For 6 silicon vacancies, the maximum gap near the Fermi level and maximum atomic spin moment were calculated with PBE, using VASP 6.6.1. The results are given in the table below.

```
crystal,crystal structure,defect,max. gap near the Fermi level (eV),max. spin moment of an atom (μB)
Si3N4,P31c,"Si vacancy (site 2 of 2), cell of 27 atoms",3.54,0.61
Si3SnO8,Immm,"Si vacancy (6-fold site), cell of 35 atoms",3.20,0.48
SiO2,P4_12_12,"Si vacancy, cell of 23 atoms",3.97,0.76
Si4GeSnN8,Pm,"Si vacancy (site 1 of 4), cell of 27 atoms",1.32,0.68
RbAlSiO4,P6_3,"Si vacancy, cell of 41 atoms",3.77,0.71
SiC,I-4m2,"Si vacancy, +1% biaxial strain in the (001) plane, cell of 31 atoms",0.32,0.21
```

On the whole, a larger maximum gap near the Fermi level goes together with a larger maximum atomic spin moment in this table. One exception concerns the Si vacancy in Si3N4 and the Si vacancy in Si4GeSnN8. The maximum gap near the Fermi level is larger for the Si vacancy in Si3N4 (3.54 eV) than for the Si vacancy in Si4GeSnN8 (1.32 eV), while the maximum atomic spin moment of the Si vacancy in Si3N4, at 0.61 μB, is smaller than that of the Si vacancy in Si4GeSnN8, at 0.68 μB. The mean maximum gap near the Fermi level is 3.65 eV for the 3 crystals that contain oxygen and 1.73 eV for the others. The maximum gap near the Fermi level is largest for the Si vacancy in SiO2, at 3.97 eV, and smallest for the Si vacancy in SiC, at 0.32 eV.